# Defect formation energy, outward shift of the neighbours and maximum shift of a host atom of point defects in crystals that contain aluminium

We collect here the defect formation energy, outward shift of the neighbours and maximum shift of a host atom of 19 point defects in crystals that contain aluminium. Each value was computed with PET-OMat-S using UPET.

| crystal | crystal structure | defect | defect formation energy (eV) | mean outward shift of neighbours (Å) | max. shift of a host atom (Å) |
|---|---|---|---|---|---|
| EuAl9CoPd | P-6m2 | Co-on-Al antisite (10-fold site), cell of 24 atoms | 0.31 | -0.14 | 0.35 |
| GaAlAs2 | P3m1 | Al vacancy (site 3 of 3), cell of 35 atoms | 3.65 | -0.13 | 0.26 |
| Al4CuAu | I422 | Cu-on-Au antisite, cell of 24 atoms | 0.22 | -0.09 | 0.10 |
| AlGa | Pm | Ga vacancy (next to 5 Al and 7 Ga), cell of 31 atoms | 0.24 | -0.07 | 0.17 |
| AlAs | I-4m2 | Al vacancy, +1.5% biaxial strain in the (001) plane, cell of 31 atoms | 3.23 | -0.05 | 0.05 |
| TaNb2Al12Mo | Pmmm | Al vacancy (site 3 of 6), cell of 31 atoms | 1.64 | -0.05 | 0.12 |
| Al2CoRu | Heusler | Al vacancy, cell of 31 atoms | 4.04 | -0.04 | 0.09 |
| Sc2Ta2Al3 | P6/mmm | Ta-on-Sc antisite, cell of 28 atoms | 0.64 | -0.04 | 0.04 |
| SrAl4 | I4/mmm | Sr vacancy, cell of 24 atoms | 2.58 | -0.01 | 0.05 |
| Al4CuRh | I422 | Al vacancy, cell of 23 atoms | 1.41 | -0.01 | 0.17 |
| Al3Pt2 | P-3m1 | Al vacancy (6-fold site), cell of 29 atoms | 2.05 | -0.01 | 0.04 |
| ScAlN2 | Cmmm | N vacancy (next to 2 Al and 4 Sc), +1.6% biaxial strain in the (110) plane, cell of 31 atoms | 3.51 | 0.04 | 0.08 |
| NbAlCo2 | P4/mmm | Al-on-Co antisite, cell of 32 atoms | 0.43 | 0.04 | 0.12 |
| CaAl2 | cubic Laves | Al vacancy, cell of 23 atoms | 0.75 | 0.05 | 0.07 |
| Al2Cu | I4/mcm | Al-on-Cu antisite, cell of 24 atoms | 0.26 | 0.07 | 0.10 |
| Zr5Al2C3 | R-3m | C vacancy (site 2 of 2), cell of 29 atoms | 2.84 | 0.07 | 0.07 |
| GaAlP2 | R3m | P vacancy (next to 3 Ga and 1 P), cell of 27 atoms | 2.15 | 0.11 | 0.41 |
| Ga3AlAs4 | Pmm2 | As-on-Al antisite, cell of 32 atoms | 2.18 | 0.13 | 0.13 |
| InAlN2 | R-3m | In-on-Al antisite, cell of 28 atoms | 3.30 | 0.14 | 0.14 |

The outward shift of the neighbours and the defect formation energy do not appear to be related in any clear way in these data.

Defects here are uncharged. The pure elements serve as the reservoir for atoms added or removed.